Interlayer binding energy, electron affinity and ionisation energy for a set of sheets that contain tellurium

The table below gives the interlayer binding energy, electron affinity and ionisation energy of 7 sheets that contain tellurium, calculated with rev-vdW-DF2 in Quantum ESPRESSO.

| crystal | form | binding energy of the two layers (J/m²) | electron affinity (eV) | ionisation energy (eV) |
|---|---|---|---|---|
| PbBi2Te4 | parallel, Te over Te | 0.17 | 4.557 | 5.43 |
| PbSb2Te4 | parallel, Te over a deeper Te | 0.35 | 4.545 | 4.95 |
| SnSb2Te4 | parallel, Te over a deeper Te | 0.35 | 4.506 | 4.86 |
| SnBiSbTe4 | turned 180°, Te over Sb | 0.31 | 4.498 | 4.99 |
| GeBi2Te4 | parallel, Te over a deeper Te | 0.33 | 4.399 | 5.03 |
| MoTe2 | turned 180°, Te over Mo | 0.36 | 4.086 | 5.01 |
| WTe2 | turned 180°, Te over W | 0.36 | 3.838 | 4.88 |

Of the crystals in the table, 3 contain bismuth. Their mean interlayer binding energy is 0.27 J/m², while that of the others is 0.35 J/m². Crystals with a higher interlayer binding energy tend, on the whole, to have a smaller electron affinity. This does not hold for PbSb2Te4 and SnBiSbTe4. The interlayer binding energy of PbSb2Te4 is higher, at 0.35 J/m² against 0.31 J/m², but its electron affinity is larger, at 4.545 eV against 4.498 eV.